We calculated the net spin moment per atom and formation energy of 9 crystals that contain oxygen with PBE+U as implemented in VASP 6.6.1, and the table that follows reports the values obtained.

| crystal | structure | net moment per atom (μB) | formation energy (eV/atom) |
|---|---|---|---|
| Mn6NiSnO12 | Cm | 1.200 | -1.79 |
| MnFeCu2O4 | C2/c | 0.875 | -1.30 |
| NaLiFeO2 | Cmc2_1 | 0.800 | -1.63 |
| Cr2Bi2O7 | Fd-3m | 0.706 | -1.37 |
| V3MnO6F2 | Amm2 | 0.667 | -2.55 |
| CoNiBi2O6 | C2/c | 0.300 | -1.39 |
| Co2S2O9 | Fdd2 | 0.000 | -1.00 |
| Mn2In3CoO9 | Cmc2_1 | 0.000 | -1.86 |
| BaMnSe2O7 | Ama2 | 0.000 | -1.79 |

In the present set, the net spin moment per atom varies without any clear dependence on the formation energy. The mean net spin moment per atom amounts to 0.100 μB among the 3 crystals that contain cobalt and to 0.708 μB among the remaining ones.